In this section we look at 16 point defects in crystals that contain sodium, whose gap between filled and empty levels and maximum atomic spin moment were calculated with HSE06 in VASP 6.6.1 and are given in the table below. The geometries entering these calculations come from a prior relaxation with PBEsol.

| crystal | crystal structure | defect | gap between filled and empty levels (eV) | max. spin moment of an atom (μB) |
|---|---|---|---|---|
| Na4MnFeCl8 | P2/m | 12.5% Pb | 0.925 | 4.6 |
| NaCrO2 | R-3m | S-doped, cell of 28 atoms | 4.275 | 2.9 |
| NaYCo4O8 | F-43m | Mn-doped, cell of 28 atoms | 1.944 | 2.0 |
| Na2NiO2 | Immm | 25% Al, −0.5% biaxial strain in the (100) plane | 0.882 | 1.2 |
| Na2CuF4 | P2_1/c | O interstitial, cell of 29 atoms | 1.853 | 1.0 |
| NaHF2 | R-3m | Pt-doped, cell of 32 atoms | 3.442 | 0.9 |
| NaHO | P2_1/m | H vacancy, cell of 23 atoms | 2.759 | 0.7 |
| Na3LiS4 | P3m1 | 12.5% N | 0.000 | 0.5 |
| NaI | rock salt | 25% Te | 0.000 | 0.5 |
| Na3AuS2 | R-3c | 25% As | 0.000 | 0.3 |
| Na2PdC2 | P-3m1 | 8.33% B, −1.2% biaxial strain in the (0001) plane | 0.542 | 0.3 |
| Na9Sb2P | Immm | Ge-doped, cell of 24 atoms | 0.000 | 0.2 |
| Na6ICl5 | Cmmm | Na vacancy (site 1 of 4), cell of 23 atoms | 0.000 | 0.2 |
| NaSbTeSe | R3m | Se-on-Sb antisite, cell of 28 atoms | 0.451 | 0.2 |
| NaSbO3 | R-3 | Na vacancy, cell of 39 atoms | 0.000 | 0.2 |
| Na3CaYSe4 | P-43m | Pb-doped, cell of 36 atoms | 0.795 | 0.1 |

We can see a general tendency here: where the maximum atomic spin moment is larger, the gap between filled and empty levels is mostly larger as well. Na3LiS4 with 12.5% N is one case that doesn't fit. Its maximum atomic spin moment of 0.5 μB is larger than the 0.1 μB of Pb-doped Na3CaYSe4. Its gap between filled and empty levels of 0.000 eV is smaller than the 0.795 eV of Pb-doped Na3CaYSe4. Averaging over the 5 crystals that contain oxygen, we obtain a gap between filled and empty levels of 1.972 eV, whereas the rest of the table gives 0.728 eV.